# The minimum direct gaps of crystals of space group Imm2

Using the unnamed code at the HSE06 level, we obtain the minimum direct gaps for 18 crystals of space group Imm2. The table below summarizes them. We take the crystal structures from relaxations carried out beforehand with PBEsol. Unlike the other columns, the mean atomic mass requires no calculation, since the formula determines it.

| crystal | mean atomic mass (u) | minimum direct gap (eV) |
|---|---|---|
| Sr2Ca2Bi2O | 98.48 | 1.578 |
| AlGaInSb3 | 96.13 | 1.005 |
| Sc2GeTe2Se2 | 82.24 | 0.948 |
| AlGaInAs3 | 72.72 | 1.328 |
| ScAlInAs3 | 68.59 | 1.939 |
| GaIn2P3 | 65.38 | 1.738 |
| GaIn2N3 | 56.90 | 1.077 |
| Zn2SnO3 | 49.58 | 0.559 |
| Ga2InN3 | 49.38 | 1.846 |
| Zn2CdO3 | 48.53 | 1.714 |
| YSc2In2N5 | 47.85 | 2.417 |
| KYPdO3 | 47.07 | 2.669 |
| SiGeSnPbO8 | 46.22 | 2.214 |
| HfSiGeSnO8 | 43.83 | 3.799 |
| Zn2GeO3 | 41.90 | 1.639 |
| ScGa2N3 | 37.74 | 3.836 |
| MgZn2O3 | 33.84 | 3.203 |
| TiSiGeSnO8 | 32.94 | 3.780 |

The table shows a general tendency for the mean atomic mass to drop as the minimum direct gap grows. Sr2Ca2Bi2O and Zn2SnO3 depart from the trend. With a minimum direct gap of 1.578 eV, Sr2Ca2Bi2O exceeds Zn2SnO3 (0.559 eV), yet the mean atomic mass of Sr2Ca2Bi2O, 98.48 u, is higher than that of Zn2SnO3, 49.58 u.